**Maximum zone-centre phonon frequency without LO shift and elastic constant C11 of crystals that contain ruthenium**

The table below lists the maximum zone-centre phonon frequency without LO shift and elastic constant C11 of 6 crystals that contain ruthenium, all calculated with SevenNet-0 in SevenNet.

```
crystal              max. phonon at Γ, no LO shift (cm⁻¹)  C11 (GPa)
AlRuBi2O6 (P4/mmm)                                    664     231.39
MgRu2 (cubic Laves)                                   366     163.67
Al6Co2NiRu3 (P-3m1)                                   312     278.98
AlGaCoRu (P4mm)                                       297     258.13
CoNiPt4Ru2 (R-3m)                                     181     356.31
RuW (WC type)                                         174     270.84
```

The highest elastic constant C11 belongs to CoNiPt4Ru2 (356.31 GPa), the lowest elastic constant C11 to MgRu2 (163.67 GPa). Most crystals with a higher elastic constant C11 show a lower maximum zone-centre phonon frequency without LO shift, but this holds as a tendency rather than a rule. Compare AlRuBi2O6 with MgRu2. Although AlRuBi2O6 has a higher elastic constant C11 (231.39 GPa versus 163.67 GPa), its maximum zone-centre phonon frequency without LO shift is higher (664 cm⁻¹ versus 366 cm⁻¹). The 3 crystals that contain cobalt have a mean elastic constant C11 of 297.81 GPa, the others one of 221.97 GPa.